# Ionisation energy, minimum direct gap, electron affinity and surface energy across a set of films that contain sulfur

This section looks at 11 films that contain sulfur. For each of them, the ionisation energy, minimum direct gap, electron affinity and surface energy were calculated with r2SCAN+D3(BJ)-ATM, using the unnamed plane-wave code.

| crystal | crystal structure | film | ionisation energy (eV) | minimum direct gap (eV) | electron affinity (eV) | surface energy (J/m²) |
|---|---|---|---|---|---|---|
| CaSO4(100) | Cmcm | 10.5 Å | 7.8 | 6.567 | 1.3 | 0.447 |
| CsCSN(100) | Pnma | 12.3 Å | 5.8 | 4.911 | 0.9 | 0.191 |
| Mg2ZnCd2S5(100) | Imm2 | 6.0 Å | 6.1 | 2.510 | 3.6 | 0.693 |
| ZnAlPS(11-20) | R3m | 17.2 Å | 6.0 | 2.507 | 3.8 | 0.914 |
| In4CdSb4S(11-20) | R3m | 4.5 Å | 5.1 | 1.677 | 3.6 | 0.415 |
| ZrSO(101) | P4/nmm | 9.3 Å | 5.6 | 1.632 | 3.9 | 1.643 |
| ZnHg2TeS2(100) | Imm2 | 8.6 Å | 5.7 | 1.482 | 4.3 | 0.321 |
| Sr2ZnCu2S2O2(100) | I4/mmm | 7.9 Å | 4.2 | 1.167 | 3.0 | 1.020 |
| AgSbS(100) | Pnma | 6.2 Å | 4.9 | 1.138 | 4.4 | 0.385 |
| GaCuS2(100) | Pmn2_1 | 5.7 Å | 5.5 | 1.120 | 4.3 | 0.553 |
| Cu2GeS3(010) | Cc | 11.3 Å | 5.1 | 0.745 | 4.4 | 0.620 |

The highest ionisation energy is found for CaSO4(100) and the lowest for Sr2ZnCu2S2O2(100), with values of 7.8 eV and 4.2 eV. There is a general tendency for the ionisation energy and the minimum direct gap to rise together, so a higher ionisation energy usually comes with a larger minimum direct gap. An exception is Cu2GeS3(010): its ionisation energy is higher than that of Sr2ZnCu2S2O2(100) (5.1 eV against 4.2 eV), yet its minimum direct gap is smaller (0.745 eV against 1.167 eV). With 5.8 eV and 5.7 eV, CsCSN(100) and ZnHg2TeS2(100) are very close in ionisation energy. Their minimum direct gap, however, is 4.911 eV for CsCSN(100) and 1.482 eV for ZnHg2TeS2(100).